### Calculated mean nearest-neighbour distance and surface energy for films with (10-10) faces

Listed are 19 films with (10-10) faces with their mean nearest-neighbour distance and surface energy, all calculated with PET-OMat-S+D3(BJ) as implemented in UPET.

| crystal | crystal structure | film | mean nearest-neighbour distance (Å) | surface energy (J/m²) |
|---|---|---|---|---|
| Cd6Te5Se(10-10) | P31m | 13.9 Å | 2.7447 | 0.3 |
| AlInSe3(10-10) | R32 | 5.9 Å | 2.4221 | 0.4 |
| MgCd2Se3(10-10) | P6_3mc | 11.3 Å | 2.5784 | 0.5 |
| CdHgS2(10-10) | P6_3mc | 7.2 Å | 2.4644 | 0.5 |
| GaSb(10-10) | wurtzite | 3.8 Å | 2.6405 | 0.5 |
| BaNaBi(10-10) | P-62m | 7.4 Å | 3.3070 | 0.6 |
| ZnS(10-10) | wurtzite | 13.3 Å | 2.2919 | 0.6 |
| Zn2SeS(10-10) | P6_3mc | 6.8 Å | 2.3027 | 0.6 |
| NaLaTe2(10-10) | R-3m | 5.3 Å | 3.0301 | 0.7 |
| GaAs(10-10) | wurtzite | 6.9 Å | 2.4225 | 0.7 |
| AlAs(10-10) | wurtzite | 10.4 Å | 2.4241 | 0.9 |
| Sr3P2(10-10) | P-3m1 | 4.4 Å | 2.9345 | 1.1 |
| ZnO(10-10) | wurtzite | 8.4 Å | 1.9203 | 1.2 |
| InCuO2(10-10) | R-3m | 5.7 Å | 1.8740 | 1.5 |
| InN(10-10) | wurtzite | 9.3 Å | 2.1125 | 1.5 |
| AlGa2In3N6(10-10) | P31m | 5.1 Å | 1.9371 | 1.6 |
| NbGaC2(10-10) | P6_3mc | 14.9 Å | 1.9917 | 1.8 |
| AlN(10-10) | P6_3/mmc | 17.2 Å | 1.8928 | 2.3 |
| Sc2InN3(10-10) | P-3m1 | 11.1 Å | 2.1311 | 3.2 |

Crystals with a higher surface energy mostly have a smaller mean nearest-neighbour distance, though not without exception. The tendency does not hold for NaLaTe2(10-10) and AlInSe3(10-10). With a higher surface energy (0.7 J/m² against 0.4 J/m²), NaLaTe2(10-10) still has a larger mean nearest-neighbour distance (3.0301 Å against 2.4221 Å). Among these crystals, the highest surface energy belongs to Sc2InN3(10-10) and the lowest surface energy to Cd6Te5Se(10-10).